## Values of formation energy and minimum direct gap for crystals that contain sulfur

Here you'll find 9 crystals that contain sulfur. For each, the formation energy and minimum direct gap were calculated with LDA in CP2K.

| crystal | formation energy (eV/atom) | minimum direct gap (eV) |
|---|---|---|
| Mg2Zn3S5 (R3m) | -1.12 | 2.17 |
| Cs2TiAg2S4 (P4_2/mcm) | -1.16 | 1.81 |
| Zn6SeS5 (P3m1) | -0.89 | 1.56 |
| Zn3CdS4 (P3m1) | -0.85 | 1.43 |
| As4Te4SeS (P2/m) | -0.10 | 0.54 |
| Zn3Hg2SeS4 (Imm2) | -0.62 | 0.42 |
| Bi2Te2S (R3m) | -0.24 | 0.40 |
| GaInCu2S4 (I-4) | -0.68 | 0.38 |
| Zn6Te2Se3S (P3m1) | -0.59 | 0.33 |

The minimum direct gap and the formation energy mostly move in opposite directions, so a larger minimum direct gap usually means a lower formation energy. Compare As4Te4SeS with GaInCu2S4. Although the minimum direct gap of As4Te4SeS is larger (0.54 eV against 0.38 eV), its formation energy is higher, at -0.10 eV/atom against -0.68 eV/atom.

On average, the formation energy is -0.31 eV/atom for the 3 crystals that contain tellurium and -0.89 eV/atom for the rest. The formation energy ranges from -1.16 eV/atom for Cs2TiAg2S4 up to -0.10 eV/atom for As4Te4SeS.